## Computed density of states near the Fermi level and surface energy for a set of films with (001) faces

The following table contains the calculated density of states near the Fermi level and surface energy for 16 films with (001) faces. All values were obtained with r2SCAN in GPAW.

\begin{tabular}{lrrrr}
\hline
crystal & crystal structure & film & DOS within 0.2 eV of the Fermi level (states/eV per atom) & surface energy (J/m²) \\
\hline
BeAu(001) & P2\_13 & 11.6 Å & 0.20 & 1.1 \\
Au(001) & fcc & 10.3 Å & 0.25 & 1.0 \\
CuAg(001) & P2\_1/m & 12.0 Å & 0.29 & 1.2 \\
HfTa2C3(001) & I4/mmm & 20.2 Å & 0.31 & 1.7 \\
Ti3CN2(001) & I4/mmm & 6.4 Å & 0.31 & 1.3 \\
Cd(001) & I4/mmm & 7.2 Å & 0.42 & 0.9 \\
ZrTiSi4(001) & P2/c & 6.4 Å & 0.44 & 1.9 \\
YS(001) & rock salt & 10.9 Å & 0.49 & 0.7 \\
Ti4VN5(001) & Immm & 22.2 Å & 0.49 & 3.0 \\
Pd4S(001) & P-42\_1c & 11.1 Å & 0.54 & 1.3 \\
MoB(001) & Cmcm & 7.7 Å & 0.63 & 3.6 \\
TiGe2(001) & Fddd & 8.7 Å & 0.82 & 1.7 \\
RhRu2(001) & C2/m & 12.3 Å & 1.13 & 2.6 \\
Ti2AlCu(001) & P2\_1/m & 15.0 Å & 1.18 & 2.6 \\
Mo(001) & bcc & 6.3 Å & 1.29 & 3.4 \\
Zr2Cu(001) & I4/mmm & 11.0 Å & 1.67 & 2.3 \\
\hline
\end{tabular}

In most cases, a higher density of states near the Fermi level was accompanied by a higher surface energy. For Zr2Cu(001) and MoB(001), the relation was reversed: Zr2Cu(001) had the higher density of states near the Fermi level (1.67 states/eV per atom, compared with 0.63 states/eV per atom), yet its surface energy (2.3 J/m²) was lower than that of MoB(001) (3.6 J/m²). The density of states near the Fermi level ranged from 0.20 states/eV per atom for BeAu(001) to 1.67 states/eV per atom for Zr2Cu(001).